Calculated values of band gap, volume per atom and lattice parameter c for crystals with the wurtzite structure

For 10 crystals with the wurtzite structure, the band gap, volume per atom and lattice parameter c were calculated with AM05, using ABINIT. The results are collected in the following table.

```
crystal  band gap (eV)  volume per atom (Å³)   c (Å)
ZnTe              1.30                 28.24  7.0676
BeO               7.61                  6.87  4.3732
SiSn              0.15                 27.00  6.9660
BN                5.03                  5.87  4.2007
BeTe              2.17                 22.17  6.5321
InN               0.00                 15.55  5.7234
BeSe              3.18                 16.96  5.9699
MgTe              2.46                 33.85  7.4559
BeS               3.53                 14.23  5.6277
CdS               1.17                 24.97  6.7343
```

Without exception, the crystals fell in the same order whether they were ranked by the lattice parameter c or by the volume per atom.